**Band gaps of crystals of space group Pm that contain nitrogen**

The band gaps of 13 crystals of space group Pm that contain nitrogen were calculated with PBEsol, using VASP, and are collected in the table. The crystal structures had been relaxed beforehand with PBE. Mean atomic masses were determined from the formulas and are not computed results.

<table>
<tr><th>crystal</th><th>band gap (eV)</th><th>mean atomic mass (u)</th></tr>
<tr><td>ZrHf6TiC2N6</td><td>0.00</td><td>82.38</td></tr>
<tr><td>MgPt3N3F3</td><td>0.00</td><td>70.86</td></tr>
<tr><td>MgPdPt2N3F3</td><td>0.00</td><td>61.99</td></tr>
<tr><td>NbCr2RuCN</td><td>0.00</td><td>54.00</td></tr>
<tr><td>AlIn3N4</td><td>0.26</td><td>53.43</td></tr>
<tr><td>GaIn2BN4</td><td>0.43</td><td>45.78</td></tr>
<tr><td>MgPd3N3F3</td><td>0.00</td><td>44.26</td></tr>
<tr><td>HfSi2N4</td><td>2.28</td><td>41.53</td></tr>
<tr><td>Al2GaInN4</td><td>1.54</td><td>36.82</td></tr>
<tr><td>SiGe5N8</td><td>2.20</td><td>35.95</td></tr>
<tr><td>AlGaPN</td><td>0.00</td><td>35.42</td></tr>
<tr><td>Al2InBN4</td><td>1.96</td><td>29.45</td></tr>
<tr><td>Si5GeN8</td><td>3.83</td><td>23.22</td></tr>
</table>

In most cases, the band gap is smaller where the mean atomic mass is higher. Comparing GaIn2BN4 with AlGaPN gives a counterexample. The mean atomic mass of GaIn2BN4 (45.78 u) exceeds that of AlGaPN (35.42 u), while the band gap of GaIn2BN4 (0.43 eV) is larger than that of AlGaPN (0.00 eV). For SiGe5N8 and AlGaPN, the mean atomic mass is almost the same (35.95 u versus 35.42 u), whereas the band gap differs distinctly (2.20 eV versus 0.00 eV).